Crystals of two elements compared by density and volume per atom

We calculated the density and volume per atom of 10 crystals of two elements with PBE, running the calculations in the unnamed code. The table gathers the results. Unlike the other values, the mean atomic mass is simply worked out from the formula of each crystal.

```
crystal           density (g/cm³)  volume per atom (Å³)  mean atomic mass (u)
LiH (P4/mmm)                 0.42                  15.8                   4.0
Be3Se2 (P6/mmm)              1.91                  32.1                  37.0
GeCl5 (P-6m2)                2.13                  32.5                  41.6
Ca2Se (P-4m2)                2.21                  39.8                  53.0
CdS (P6/mmm)                 3.58                  33.5                  72.2
NaNb (rock salt)             4.10                  23.5                  57.9
BiTe5 (P4/mmm)               4.48                  52.4                 141.2
RbAg4 (P6/mmm)               4.84                  35.5                 103.4
BaTe (R-3m)                  4.97                  44.2                 132.5
Ru3B2 (P6_3/mmc)             9.85                  10.9                  65.0
```

The largest volume per atom belongs to BiTe5 (52.4 Å³), the smallest to Ru3B2 (10.9 Å³). As a rough rule, crystals with a higher mean atomic mass also tend to have a larger volume per atom. The trend breaks for Ru3B2 and Be3Se2: Ru3B2 has a higher mean atomic mass (65.0 u, against 37.0 u for Be3Se2), but the volume per atom of Ru3B2 is smaller, at 10.9 Å³ against 32.1 Å³. CdS and Ca2Se break the trend as well: CdS has the higher mean atomic mass (72.2 u against 53.0 u), yet its volume per atom of 33.5 Å³ is smaller than the 39.8 Å³ of Ca2Se.